Point defects in crystals that contain aluminium and their maximum shift of a host atom, defect formation energy and outward shift of the neighbours

This update covers 17 point defects in crystals that contain aluminium, with the maximum shift of a host atom, defect formation energy and outward shift of the neighbours of each calculated with MACE-MPA-0 in MACE.

```
crystal     crystal structure                                                                 defect  max. shift of a host atom (Å)  defect formation energy (eV)  mean outward shift of neighbours (Å)
Zn2Al5                   C2/m           Zn-on-Al antisite (next to 10 Al and 2 Zn), cell of 35 atoms                           0.02                           0.1                                 -0.01
AlGaIn2S6                  R3                      Ga-on-In antisite (site 2 of 2), cell of 30 atoms                           0.12                           0.1                                 -0.10
LaAl3Pd2               P6/mmm                                    Pd-on-Al antisite, cell of 36 atoms                           0.13                          -0.3                                  0.01
AlInPt                  I-4m2  Al vacancy, +3.6% biaxial strain in the (001) plane, cell of 23 atoms                           0.14                           1.8                                 -0.01
AlGa5As5P                  Pm                      As-on-Ga antisite (site 5 of 5), cell of 24 atoms                           0.15                           1.7                                  0.07
Zn2AlGa3O8               R-3m                                    Al-on-Zn antisite, cell of 28 atoms                           0.15                          -2.5                                 -0.14
Al3Cu2                  P-3m1                                           Cu vacancy, cell of 29 atoms                           0.16                           0.7                                 -0.06
AlIn2As2P                  Cm                                     Al-on-P antisite, cell of 36 atoms                           0.18                           2.1                                  0.09
Al4AsP3                   R3m                       Al-on-P antisite (site 1 of 3), cell of 32 atoms                           0.19                           3.1                                  0.13
ScAlIn2N4                Cmmm                                    In-on-Al antisite, cell of 32 atoms                           0.19                           2.5                                  0.14
AlGaIn2O6                  R3                      Al-on-In antisite (site 1 of 2), cell of 40 atoms                           0.24                          -2.9                                 -0.17
ScAlN2                  P-4m2                                           Sc vacancy, cell of 31 atoms                           0.28                           7.6                                  0.23
Al3As2P                  C222                             As vacancy (site 2 of 3), cell of 23 atoms                           0.34                           3.5                                 -0.31
AlBN2                    P3m1  B vacancy, −1.6% biaxial strain in the (0001) plane, cell of 35 atoms                           0.37                           3.9                                  0.30
ScAl2In3N6               P3m1                    N vacancy (next to 3 Al and 1 In), cell of 35 atoms                           0.43                           3.1                                  0.03
Al6InP7                   R3m                              P vacancy (site 5 of 7), cell of 41 atoms                           0.45                           3.6                                 -0.31
Al2CdS4                spinel                                           Al vacancy, cell of 27 atoms                           0.82                           4.8                                  0.22
```

On the whole, the defect formation energy follows the maximum shift of a host atom upward, although some crystals may not fit the trend. Compare the Al-on-In antisite in AlGaIn2O6 with the Al vacancy in AlInPt. The maximum shift of a host atom is larger for the Al-on-In antisite in AlGaIn2O6 (0.24 Å against 0.14 Å), but the defect formation energy of the Al-on-In antisite in AlGaIn2O6 is lower (-2.9 eV against 1.8 eV). The maximum shift of a host atom ranges from 0.02 Å for the Zn-on-Al antisite in Zn2Al5 up to 0.82 Å for the Al vacancy in Al2CdS4.